This table brings together the density and lattice parameter a of 14 crystals of space group I-42m. The numbers come from calculations with GFN1-xTB in tblite. The column with the mean atomic mass needs no calculation, since it follows from the chemical formula.

\begin{tabular}{lrrr}
\hline
crystal & density (g/cm³) & mean atomic mass (u) & a (Å) \\
\hline
Cu2HgI4 & 5.919 & 119.33 & 6.1129 \\
In4SbAs3 & 5.638 & 100.73 & 6.1952 \\
In4SbAs2P & 5.441 & 95.23 & 6.1584 \\
Cu2HgBr4 & 5.415 & 92.47 & 5.7912 \\
Zr3HfSe8 & 6.191 & 90.33 & 6.5484 \\
SiGe5Sn2 & 5.080 & 78.58 & 5.9207 \\
In4AsP3 & 4.837 & 78.39 & 5.9944 \\
Ge7Sn & 5.184 & 78.39 & 5.8644 \\
Ga4SbAs3 & 5.139 & 78.18 & 5.8700 \\
Ga3AlAs4 & 4.756 & 66.98 & 5.7226 \\
Si3Ge4Sn & 4.264 & 61.69 & 5.7773 \\
Al4As3N & 3.863 & 43.34 & 5.3569 \\
SiGe2C5 & 4.814 & 29.17 & 4.3360 \\
B4AsP3 & 3.578 & 26.39 & 4.6103 \\
\hline
\end{tabular}

Zr3HfSe8 stands out with the largest lattice parameter a in the table (6.5484 Å), and SiGe2C5 has the smallest lattice parameter a (4.3360 Å). As a rule, though not without exceptions, a crystal with a larger lattice parameter a in this table also has a higher mean atomic mass. Not every crystal fits, though. In4AsP3 has a lattice parameter a of 5.9944 Å against 5.7912 Å for Cu2HgBr4, but its mean atomic mass, at 78.39 u, is lower than the 92.47 u of Cu2HgBr4. We also see an exception in Zr3HfSe8 compared with Cu2HgI4. At 6.5484 Å, Zr3HfSe8 has a larger lattice parameter a than Cu2HgI4 (6.1129 Å), but a lower mean atomic mass (90.33 u against 119.33 u).